Transverse speed of sound and lattice parameter c of crystals of space group P3m1 that contain hydrogen from calculation

For 17 crystals of space group P3m1 that contain hydrogen I calculated the transverse speed of sound and lattice parameter c with PBEsol, running the calculations in VASP. The results are in the table that follows.

| crystal | transverse speed of sound (km/s) | c (Å) |
|---|---|---|
| BaAlGeH | 2.895 | 5.0926 |
| CaGeBH | 4.142 | 4.4993 |
| SrGaGeH | 2.870 | 4.8664 |
| BaGaSiH | 2.928 | 5.0881 |
| SrGaSiH | 3.250 | 4.8467 |
| BaAlSiH | 3.235 | 5.1012 |
| CaGaSiH | 3.602 | 4.6305 |
| SrAlSiH | 3.656 | 4.7994 |
| CaAlSiH | 4.144 | 4.5545 |
| CsTiTlH6 | 1.500 | 5.2212 |
| CaGaSnH | 2.604 | 4.8174 |
| BaGaSnH | 2.354 | 5.1995 |
| BaGaGeH | 2.614 | 5.0884 |
| CaGaGeH | 3.096 | 4.6594 |
| SrGaSnH | 2.500 | 5.0214 |
| SrAlGeH | 3.187 | 4.8396 |
| SrAlSnH | 2.730 | 4.9648 |

Crystals with a higher transverse speed of sound mostly have a smaller lattice parameter c. Compare BaAlSiH with CaGaSnH. Although BaAlSiH has the higher transverse speed of sound, 3.235 km/s against 2.604 km/s, its lattice parameter c of 5.1012 Å is larger than that of CaGaSnH, 4.8174 Å. Of all the crystals here, CaAlSiH has the highest transverse speed of sound (4.144 km/s), while CsTiTlH6 has the lowest (1.500 km/s).